Calculated quantities: formation energy, bulk modulus and Young's modulus. Set: 15 crystals of space group I-4m2. Method: PET-OMat-S. Program: UPET 0.3.1.

```
crystal,formation energy (eV/atom),bulk modulus (GPa),Young's modulus (GPa)
MgZn2SeS2,-0.9728,59.5,68
CaMnFeP2,-0.8330,83.1,179
CaCoPdP2,-0.7769,109.6,155
Ti4CS,-0.6664,122.9,122
Cd5Se2S3,-0.6340,49.6,45
TiCoNiSi2,-0.6151,167.9,177
LaCoAgGe2,-0.4148,90.0,119
MgHg4S5,-0.3795,50.1,46
GaB2PN2,-0.3177,192.1,360
Ga3In2As4P,-0.2805,55.9,81
Al2InSb2As,-0.1951,49.1,66
Al3BiSb2,-0.0598,44.5,66
Si6PbC7,0.0653,185.2,355
Ta3NbSi4C8,0.1671,186.7,140
Ge4C,0.4163,83.9,134
```

Bulk modulus and formation energy do not follow each other in any evident way here. CaMnFeP2 and Ge4C have nearly the same bulk modulus (83.1 GPa and 83.9 GPa) but clearly different formation energies (-0.8330 eV/atom and 0.4163 eV/atom). For the subset of 4 crystals that contain carbon, the average formation energy is -0.0044 eV/atom. The complementary subset averages -0.4981 eV/atom.